### Effective electron mass, effective hole mass and band gap of crystals of space group Cm that contain selenium

The effective electron mass, effective hole mass and band gap of 6 crystals of space group Cm that contain selenium follow. They were calculated with CP2K, using LDA. A relaxation with r2SCAN+D3(BJ) preceded these calculations. The mean atomic mass is taken directly from the formula.

```
crystal,mean atomic mass (u),electron mass (mₑ),hole mass (mₑ),band gap (eV)
BiSbTe2Se,133.0,0.2,0.276,0.4
Ga3In3Te4Se2,101.8,0.2,0.323,0.5
Ga2InTeSe2,90.0,0.1,0.142,0.3
Ga5InSe6,78.1,0.1,0.176,0.5
MoSeS,69.0,0.6,0.831,0.8
Ga4Se3S,68.5,0.1,0.265,0.9
```

The mean atomic mass and the band gap tend to move in opposite directions. A higher mean atomic mass usually comes with a smaller band gap. Compare BiSbTe2Se and Ga2InTeSe2. The mean atomic mass of BiSbTe2Se is higher: 133.0 u against 90.0 u. But its band gap is larger: 0.4 eV against 0.3 eV. The mean band gap is 0.4 eV for the 3 crystals that contain tellurium, and 0.7 eV for the rest. Measured band gaps are usually larger than those from LDA.